## Crystals that contain barium, calculated density of states near the Fermi level, density and volume per atom

The table below lists the density of states near the Fermi level, density and volume per atom of 9 crystals that contain barium, calculated with PBEsol in Quantum ESPRESSO 7.5.

```
crystal	DOS within 0.2 eV of the Fermi level (states/eV per atom)	density (g/cm³)	volume per atom (Å³)
BaPd2As2 (I4/mmm)	0.44	8.075	20.6
BaPd2As2 (P4/mmm)	0.42	7.802	21.3
Ba2LaIrO6 (R-3)	0.35	7.530	15.5
Ba2Cu2CS (P-6m2)	0.32	6.205	19.9
BaCuP (P6_3/mmc)	0.19	5.708	22.5
Ba2ZrTiSe6 (P-3m1)	0.31	5.685	25.9
Ba2FeF6 (I4/mmm)	0.51	5.439	15.1
Ba2CaN2 (I4/mmm)	0.89	4.556	25.0
BaZrAl8 (C2/m)	0.39	3.626	20.4
```

We found no clear connection between the density of states near the Fermi level and the volume per atom of these crystals. The density of states near the Fermi level was highest for Ba2CaN2 (0.89 states/eV per atom) and lowest for BaCuP (0.19 states/eV per atom).